Elastic constant C44, elastic constant C33, elastic constant C13 and Debye temperature in crystals of three elements, calculated values

The table lists the elastic constant C44, elastic constant C33, elastic constant C13 and Debye temperature of 14 crystals of three elements, calculated with PBEsol+D3 in SIESTA.

| crystal | structure | C44 (GPa) | C33 (GPa) | C13 (GPa) | elastic Debye temperature (K) |
|---|---|---|---|---|---|
| Zn4TeS3 | P3m1 | 19.8 | 143.73 | 52.3 | 281.92 |
| MgBe2As2 | P-3m1 | 26.1 | 151.18 | 24.1 | 420.99 |
| AlAgS2 | I-42d | 23.1 | 85.87 | 72.0 | 262.71 |
| ZnCdSe2 | P3m1 | 14.0 | 109.35 | 48.4 | 198.65 |
| MgGeN2 | P3m1 | 46.0 | 279.49 | 60.9 | 565.26 |
| Mg4TeS3 | P3m1 | 11.6 | 74.62 | 39.9 | 266.24 |
| NaAgBr2 | R-3m | 18.2 | 44.74 | 29.6 | 185.23 |
| SrCaS2 | P4/mmm | 28.6 | 137.15 | 18.4 | 390.06 |
| Cd4TeS3 | P3m1 | 9.9 | 101.16 | 51.4 | 176.11 |
| Mg3Te2S | I-4m2 | 18.1 | 48.60 | 43.3 | 209.08 |
| MgBe2P2 | P-3m1 | 43.7 | 199.34 | 43.8 | 690.19 |
| CuSbN2 | I-42d | 49.3 | 187.39 | 124.4 | 326.09 |
| MgCdS2 | R3m | 13.9 | 91.73 | 45.6 | 252.30 |
| CuAsN2 | I-42d | 77.0 | 208.88 | 133.5 | 458.14 |

In most cases, a crystal with a higher Debye temperature also has a higher elastic constant C33. One exception is Mg4TeS3. It has a higher Debye temperature than ZnCdSe2, 266.24 K against 198.65 K, but a lower elastic constant C33, 74.62 GPa against 109.35 GPa. The highest Debye temperature is found for MgBe2P2 and the lowest for Cd4TeS3, with 690.19 K and 176.11 K. A mean Debye temperature of 209.02 K holds for the 3 crystals that contain cadmium, and one of 368.72 K for the others.